## Crystals that contain germanium: calculated Poisson's ratio, isotopically pure lattice thermal conductivity at 300 K and elastic constant C13

The Poisson's ratio, isotopically pure lattice thermal conductivity at 300 K and elastic constant C13 of 13 crystals that contain germanium have been calculated with PBEsol, using the unnamed code. The results are collected in the following table.

| crystal | structure | Poisson's ratio | lattice thermal conductivity at 300 K, single isotopes (W/(m K)) | C13 (GPa) |
|---|---|---|---|---|
| Zn2SiGeSb4 | I-4 | 0.26 | 14.72 | 40.61 |
| CuGeAsS | R3m | 0.30 | 18.07 | 40.08 |
| MgCu2GeTe4 | I-42m | 0.33 | 5.41 | 42.79 |
| ZnGeAs2 | I-42d | 0.25 | 17.96 | 50.08 |
| ZnAu2GeTe4 | I-4 | 0.35 | 0.77 | 47.02 |
| SiGe | R-3m | 0.22 | 58.09 | 35.45 |
| Zr3Ge3N8 | R-3m | 0.34 | 5.73 | 135.30 |
| ZnCu2GeSe4 | I-4 | 0.31 | 7.51 | 57.56 |
| CuGeAsSe | R3m | 0.33 | 14.49 | 43.34 |
| Si3Ge3N8 | R-3m | 0.19 | 50.20 | 91.81 |
| ZrHfGe2O8 | I-4 | 0.32 | 9.93 | 138.62 |
| Ge11Pb3 | R3m | 0.27 | 5.67 | 31.01 |
| Si3Ge11 | R3m | 0.21 | 38.08 | 30.46 |

For SiGe an isotopically pure lattice thermal conductivity at 300 K of 58.09 W/(m K) was obtained, the highest in the set, and for ZnAu2GeTe4 one of 0.77 W/(m K), the lowest. Where the Poisson's ratio is higher, the isotopically pure lattice thermal conductivity at 300 K is mostly lower.

One exception is given by CuGeAsSe, whose Poisson's ratio (0.33) is higher than that of Ge11Pb3 (0.27) while its isotopically pure lattice thermal conductivity at 300 K (14.49 W/(m K)) is higher than that of Ge11Pb3 (5.67 W/(m K)). The mean isotopically pure lattice thermal conductivity at 300 K is 40.27 W/(m K) for the 4 crystals that contain silicon and 9.50 W/(m K) for all others.